# Crystals that contain hafnium: density of states near the Fermi level, mean nearest-neighbour distance, formation energy and density

Below are the density of states near the Fermi level, mean nearest-neighbour distance, formation energy and density of 17 crystals that contain hafnium. All values were calculated at the LDA level with GPAW 26.7.0.

| crystal | DOS within 0.2 eV of the Fermi level (states/eV per atom) | mean nearest-neighbour distance (Å) | formation energy (eV/atom) | density (g/cm³) |
|---|---|---|---|---|
| HfSiC2 (P-6m2) | 0.180 | 2.00 | 0.4439 | 7.626 |
| HfPbH6 (C2/m) | 0.103 | 2.03 | −0.0679 | 9.892 |
| Hf2Cu (I4/mmm) | 0.493 | 2.77 | −0.1655 | 13.291 |
| Hf2Hg (I4/mmm) | 0.834 | 3.00 | −0.2193 | 15.105 |
| HfInCu2 (Heusler) | 0.313 | 2.70 | −0.2407 | 11.483 |
| Hf2Be2AlSb (P-6m2) | 0.164 | 2.45 | −0.2479 | 9.266 |
| HfTaSi2 (P4/mmm) | 0.533 | 2.58 | −0.3317 | 10.057 |
| Hf2Ga (I4/mcm) | 0.899 | 2.74 | −0.4264 | 12.655 |
| HfV3C4 (Pm-3m) | 0.523 | 2.12 | −0.4842 | 8.283 |
| HfWC2 (R-3m) | 0.272 | 2.19 | −0.5418 | 14.768 |
| Hf3Co3Si2Ge (P-6) | 0.657 | 2.47 | −0.8398 | 11.158 |
| HfNbC2 (I4_1/amd) | 0.268 | 2.24 | −0.8518 | 10.814 |
| CaHfPt2 (Amm2) | 0.509 | 2.73 | −0.8766 | 13.317 |
| HfTiC2 (P4/mmm) | 0.150 | 2.22 | −0.8989 | 9.492 |
| HfTaCN (P4/mmm) | 0.307 | 2.22 | −1.3716 | 14.614 |
| Zr3HfCN3 (Pm-3m) | 0.276 | 2.26 | −1.9087 | 9.044 |
| ZrHf3N4 (P4/mmm) | 0.289 | 2.23 | −2.1601 | 12.622 |

Crystals with a larger mean nearest-neighbour distance tend to have a higher density of states near the Fermi level as well, although the trend is not strict. This does not hold for Hf2Be2AlSb and HfV3C4. Although the mean nearest-neighbour distance of Hf2Be2AlSb is larger (2.45 Å compared with 2.12 Å), its density of states near the Fermi level is lower (0.164 states/eV per atom compared with 0.523 states/eV per atom). Of the crystals listed, Hf2Ga has the highest density of states near the Fermi level, at 0.899 states/eV per atom, while HfPbH6 has the lowest, at 0.103 states/eV per atom. For Hf2Be2AlSb the mean nearest-neighbour distance is 2.45 Å, and for Hf3Co3Si2Ge it is 2.47 Å, so the two are close. Their densities of states near the Fermi level, however, are 0.164 states/eV per atom and 0.657 states/eV per atom.

It is usual for LDA to underestimate volumes slightly, with correspondingly high densities. Some of the crystals considered exist only on paper, and calculations of this type do not indicate which of them can be made.